In the following table, 8 point defects in crystals that contain silicon are compared by their defect formation energy and gap between filled and empty levels, each value calculated with PBE in VASP.

\begin{tabular}{lrrrr}
\hline
crystal & crystal structure & defect & defect formation energy (eV) & gap between filled and empty levels (eV) \\
\hline
Si3Ge3N8 & Cc & Si-on-Ge antisite (site 2 of 3), cell of 28 atoms & -2.30 & 3.167 \\
Si11Ge2Sn3 & R3m & Sn-on-Si antisite (site 11 of 11), cell of 48 atoms & 0.01 & 0.000 \\
Si5Ge & P2/m & Si-on-Ge antisite, cell of 24 atoms & 0.05 & 0.597 \\
SiGe7 & P-42m & Ge vacancy (site 1 of 3), −1.5\% biaxial strain in the (001) plane, cell of 31 atoms & 2.46 & 0.000 \\
SnSiO4 & Cmmm & O vacancy (4-fold site), cell of 23 atoms & 3.26 & 2.171 \\
Si13Ge & R3m & Si vacancy (site 3 of 13), cell of 41 atoms & 3.46 & 0.000 \\
RuSi & P2\_13 & Ru-on-Si antisite, cell of 32 atoms & 4.21 & 0.000 \\
SiGeO4 & C222\_1 & Si vacancy, cell of 23 atoms & 14.56 & 1.136 \\
\hline
\end{tabular}

Here, gap between filled and empty levels and defect formation energy vary without any clear connection between them.

The defects are neutral, and their energies are for atoms exchanged with the pure elements.